A table of band gap, density and mean nearest-neighbour distance for crystals of space group P2_1

We calculated the band gap, density and mean nearest-neighbour distance of 11 crystals of space group P2_1 with r2SCAN in the unnamed code, and the results are listed below.

```
crystal    band gap (eV)  density (g/cm³)  mean nearest-neighbour distance (Å)
NiRuGe2              0.0             9.44                               2.4148
Ni4Si3Ge             0.0             7.05                               2.3550
CoIrGe2              0.0            11.92                               2.3371
Fe2SiGe              0.0             7.54                               2.3020
AlCo2Si              0.0             6.40                               2.2981
YTaO4                3.6             7.79                               2.0339
AlGaIn2N4            1.2             6.09                               1.9616
NbAlO4               3.0             5.19                               1.9001
ZrSiN2O              3.7             3.46                               1.7435
HfSiN2O              4.2             5.37                               1.7383
TiSiN2O              2.8             2.84                               1.7087
```

The series TiSiN2O 2.8 eV, ZrSiN2O 3.7 eV, HfSiN2O 4.2 eV changes only one element, each time to the next one down the group, and the band gap goes up every time. The band gap and the mean nearest-neighbour distance mostly pull in opposite directions here: a larger band gap usually comes with a smaller mean nearest-neighbour distance. Not every crystal fits, though. YTaO4 has a larger band gap than TiSiN2O (3.6 eV against 2.8 eV), yet a larger mean nearest-neighbour distance (2.0339 Å against 1.7087 Å). If we split the table, the 5 crystals that contain oxygen come to a mean band gap of 3.5 eV, against 0.2 eV for all others.